**Calculated minimum optical phonon frequency and mean nearest-neighbour distance for crystals that contain molybdenum**

MACE 0.3.16 was used with MACE-MPA-0 to calculate minimum optical phonon frequency and mean nearest-neighbour distance. The calculations cover 9 crystals that contain molybdenum. The table below gives the results. The mean atomic mass is not a calculated result. It follows directly from the chemical formula.

| crystal | structure | mean atomic mass (u) | min. optical phonon at Γ (cm⁻¹) | mean nearest-neighbour distance (Å) |
|---|---|---|---|---|
| NaMoS3 | cubic perovskite | 43.02 | -165.10 | 2.5588 |
| Sr3VMoO7 | I4mm | 43.48 | 64.74 | 2.1193 |
| VMoN2 | P-6m2 | 43.73 | 96.69 | 2.1239 |
| Al5Mo3 | P4/mmm | 52.84 | 65.46 | 2.6909 |
| Hf2Ti2MoN5 | Imm2 | 61.87 | -83.94 | 2.1649 |
| La2MoN2O2 | P-6m2 | 61.97 | 11.15 | 2.2927 |
| HfTa2Mo2C5 | C2/m | 79.23 | 67.94 | 2.1965 |
| WMo3 | C2/m | 117.92 | 130.97 | 2.7321 |
| W3Mo | Fm-3m | 161.87 | 172.90 | 2.7462 |

For W3Mo, the minimum optical phonon frequency is 172.90 cm⁻¹. No other crystal in the table reaches this value. At the other end, NaMoS3 has the lowest minimum optical phonon frequency, -165.10 cm⁻¹. Crystals with a higher mean atomic mass mostly have a higher minimum optical phonon frequency as well.

The tendency does not hold for every pair. For La2MoN2O2, the mean atomic mass is higher than for VMoN2 (61.97 u and 43.73 u), but the minimum optical phonon frequency is lower (11.15 cm⁻¹ and 96.69 cm⁻¹). A further exception concerns Hf2Ti2MoN5 and Sr3VMoO7. Of the two, Hf2Ti2MoN5 has the higher mean atomic mass: 61.87 u compared with 43.48 u. Yet the minimum optical phonon frequency of Hf2Ti2MoN5 is lower than that of Sr3VMoO7: -83.94 cm⁻¹ compared with 64.74 cm⁻¹. NaMoS3 and Sr3VMoO7 stand close together in mean atomic mass, at 43.02 u and 43.48 u. In minimum optical phonon frequency they are clearly apart, at -165.10 cm⁻¹ and 64.74 cm⁻¹. The phonon table lists imaginary frequencies as negative numbers. Where such a value appears, the structure is not stable as given.